## Calculated density of states near the Fermi level and Fermi velocity of crystals that contain tantalum

Here we collect calculated values of the density of states near the Fermi level and Fermi velocity for 10 crystals that contain tantalum. Every value comes from PBE calculations run in SIESTA. The geometries used here come from an earlier relaxation with PBEsol.

| crystal | structure | DOS within 0.2 eV of the Fermi level (states/eV per atom) | mean Fermi velocity (×10⁵ m/s) |
|---|---|---|---|
| TaW2 | I4/mmm | 0.38 | 8.046 |
| TaSi2 | I4/mmm | 0.28 | 7.695 |
| TaWCN | R3m | 0.31 | 6.784 |
| Ta3W | P4/mmm | 1.03 | 5.786 |
| Ta3Nb | P4/mmm | 1.35 | 5.238 |
| Ta2BP | R-3m | 0.37 | 4.541 |
| TiTa | R-3m | 1.47 | 4.218 |
| Ta2CuRu | P4mm | 0.48 | 3.985 |
| TaNbC | P3m1 | 0.30 | 3.476 |
| TaAl3 | I4/mmm | 0.15 | 3.428 |

The density of states near the Fermi level ranges from 0.15 states/eV per atom for TaAl3 up to 1.47 states/eV per atom for TiTa. Across the table, the Fermi velocity does not follow the density of states near the Fermi level in any clear way.